Below are 19 crystals of two elements. Their basal-plane product of resistivity and mean free path and volume per atom were calculated using PBE+D3(BJ) as implemented in VASP.

```
crystal  structure  basal-plane product of resistivity and mean free path (×10⁻¹⁶ Ω m²)  volume per atom (Å³)
CaSi2         R-3m                                                                 47.5                  21.7
Ca2P          R-3m                                                                 30.8                  32.7
PtSe2    CdI2 type                                                                 26.6                  19.8
VSe2           R3m                                                                 25.7                  19.0
BiI2        I4/mmm                                                                 15.8                  33.6
SbI2        I4/mmm                                                                 15.5                  32.2
NbTe2          R3m                                                                 13.6                  25.3
TaTe2          R3m                                                                 13.5                  25.6
VSe2          R-3m                                                                 12.0                  19.2
InAg       WC type                                                                 11.1                  20.2
TaSe2         R-3m                                                                 10.7                  21.5
NbSe2         R-3m                                                                 10.7                  21.3
GaAg       WC type                                                                 10.4                  16.8
MoCl          R-3m                                                                  9.8                  17.0
AlCu        P4/mmm                                                                  9.6                  12.9
TaO2           R3m                                                                  7.9                  12.4
NbO2           R3m                                                                  7.6                  12.3
TaO2          R-3m                                                                  6.8                  12.4
AlIn        P4/mmm                                                                  6.1                  21.1
```

Of these crystals, CaSi2 has the largest basal-plane product of resistivity and mean free path, at 47.5 ×10⁻¹⁶ Ω m², whilst AlIn has the smallest basal-plane product of resistivity and mean free path, at 6.1 ×10⁻¹⁶ Ω m². In most cases a crystal with a larger basal-plane product of resistivity and mean free path also has a larger volume per atom.

Compare VSe2 (R3m) and TaSe2: 25.7 ×10⁻¹⁶ Ω m² against 10.7 ×10⁻¹⁶ Ω m² for the basal-plane product of resistivity and mean free path, but 19.0 Å³ against 21.5 Å³ for the volume per atom, so the volume per atom of VSe2 (R3m) is smaller despite its larger basal-plane product of resistivity and mean free path. The tendency also fails for GaAg and AlIn, where GaAg has the larger basal-plane product of resistivity and mean free path, at 10.4 ×10⁻¹⁶ Ω m² against 6.1 ×10⁻¹⁶ Ω m², while its volume per atom of 16.8 Å³ is smaller than the 21.1 Å³ of AlIn. Averaged over the 3 crystals that contain oxygen, the basal-plane product of resistivity and mean free path is 7.4 ×10⁻¹⁶ Ω m². For the others it is 16.8 ×10⁻¹⁶ Ω m².